This table gives calculated band gap, ionisation energy and electron affinity for 15 films that contain cadmium. The method is PBE, and the calculations were done in PySCF. The structures come from an earlier relaxation with PBEsol.

| crystal | crystal structure | film | band gap (eV) | ionisation energy (eV) | electron affinity (eV) |
|---|---|---|---|---|---|
| Ba2CdAs2(100) | Cmc2_1 | 6.8 Å | 0.7 | 3.36 | 2.69 |
| Cd3Te2Se(10-10) | – | 12 Å, Se at the surface | 1.3 | 5.45 | 4.16 |
| Cd2SeS(11-20) | – | 8 Å, Se at the surface | 1.9 | 5.88 | 3.94 |
| CdHg2Te3(010) | – | 14 Å, Te at the surface | 0.8 | 4.98 | 4.17 |
| CdHgSeS(11-20) | – | 8 Å, Se at the surface | 1.5 | 5.63 | 4.17 |
| CdS(11-20) | wurtzite | 8.3 Å | 2.0 | 6.05 | 4.08 |
| CdHg2Te2S(010) | – | 14 Å, S at the surface | 0.3 | 5.18 | 4.90 |
| HgCdSe2(11-20) | P3m1 | 4.3 Å | 2.0 | 5.58 | 3.62 |
| CdSe(110) | zinc blende | 6.4 Å | 1.6 | 5.54 | 3.92 |
| CdHgS2(11-20) | R3m | 6.2 Å | 1.4 | 5.69 | 4.34 |
| Cd2PCl(11-20) | P3m1 | 4.3 Å | 2.1 | 5.69 | 3.62 |
| CdAs(010) | Pbca | 11.7 Å | 0.5 | 4.59 | 4.10 |
| CdTe(110) | zinc blende | 13.9 Å | 1.3 | 5.20 | 3.86 |
| Cd3Te2S(10-10) | – | 12 Å, S at the surface | 1.1 | 5.45 | 4.31 |
| Cd2TeS(11-20) | P3m1 | 6.5 Å | 1.9 | 5.61 | 3.75 |

In most pairs of crystals, the one with the larger band gap also has the higher ionisation energy. Compare HgCdSe2(11-20) with CdHgS2(11-20). With 2.0 eV against 1.4 eV, HgCdSe2(11-20) has the larger band gap. Its ionisation energy, however, is lower, at 5.58 eV against 5.69 eV.

Likewise, Ba2CdAs2(100) has a larger band gap than CdHg2Te2S(010) (0.7 eV against 0.3 eV), while its ionisation energy is lower (3.36 eV against 5.18 eV). The band gap is largest for Cd2PCl(11-20), at 2.1 eV, and smallest for CdHg2Te2S(010), at 0.3 eV.